Crystals of space group P3m1: calculated lattice parameter a and density of states near the Fermi level

Using the unnamed code with r2SCAN+D3(BJ), I calculated the lattice parameter a and density of states near the Fermi level of 8 crystals of space group P3m1, as listed below. The mean atomic mass did not need a calculation and simply followed from the chemical formula. These results said nothing about whether each crystal can actually be made. Some of them exist only on paper.

| crystal | mean atomic mass (u) | a (Å) | DOS within 0.2 eV of the Fermi level (states/eV per atom) |
|---|---|---|---|
| PtSnTe4 | 137.4 | 4.081 | 0.323 |
| Nb2Te3Se | 107.9 | 3.624 | 0.976 |
| TiPtSe3S | 85.3 | 3.604 | 0.182 |
| TaWMoS6 | 72.6 | 3.222 | 0.254 |
| NbSnSe2S2 | 72.3 | 3.597 | 0.395 |
| NbSn2SeS5 | 63.3 | 3.598 | 0.277 |
| TiSeS | 53.0 | 3.465 | 0.133 |
| Al2InAsN2 | 45.3 | 3.499 | 0.098 |

The density of states near the Fermi level ranged from 0.098 states/eV per atom for Al2InAsN2 up to 0.976 states/eV per atom for Nb2Te3Se. There was a general tendency for a higher density of states near the Fermi level to go with a higher mean atomic mass. NbSnSe2S2 and TiPtSe3S did not fit this. The density of states near the Fermi level of NbSnSe2S2 was higher (0.395 states/eV per atom against 0.182 states/eV per atom), but its mean atomic mass was lower, 72.3 u against 85.3 u.